The table below lists the defect formation energy and maximum gap near the Fermi level of 8 silicon vacancies, all calculated with PBEsol in ABINIT 10.8.3.

```
crystal    crystal structure                                      defect  defect formation energy (eV)  max. gap near the Fermi level (eV)
ZrHfSi2O8              I-4m2  Si vacancy (site 2 of 2), cell of 35 atoms                         15.36                               3.747
Si3Ge3N8                  C2  Si vacancy (site 1 of 2), cell of 27 atoms                         10.50                               1.929
HfSi4GeN8                I-4                Si vacancy, cell of 27 atoms                         10.37                               1.768
Ge2SiN4                I-42d                Si vacancy, cell of 27 atoms                         10.79                               1.710
Hf3Si3N8                  R3                Si vacancy, cell of 27 atoms                          6.83                               1.701
Zr3Si3N8                  R3                Si vacancy, cell of 27 atoms                          6.63                               1.019
SiC                   P6_3mc  Si vacancy (site 2 of 2), cell of 31 atoms                          6.67                               0.699
Si4SnC5                  I-4                Si vacancy, cell of 29 atoms                          8.12                               0.547
```

There is a tendency, rather than a strict rule, for a higher defect formation energy to accompany a larger maximum gap near the Fermi level. The trend does not hold for the Si vacancy in Si4SnC5 and the Si vacancy in Zr3Si3N8. Although the defect formation energy of the Si vacancy in Si4SnC5 is higher (8.12 eV against 6.63 eV), its maximum gap near the Fermi level of 0.547 eV is smaller than the 1.019 eV of the Si vacancy in Zr3Si3N8. For the maximum gap near the Fermi level, the extremes are the Si vacancy in ZrHfSi2O8 (3.747 eV) and the Si vacancy in Si4SnC5 (0.547 eV), the former being the largest and the latter the smallest. The energies below are for neutral defects, where atoms are exchanged with the pure elements.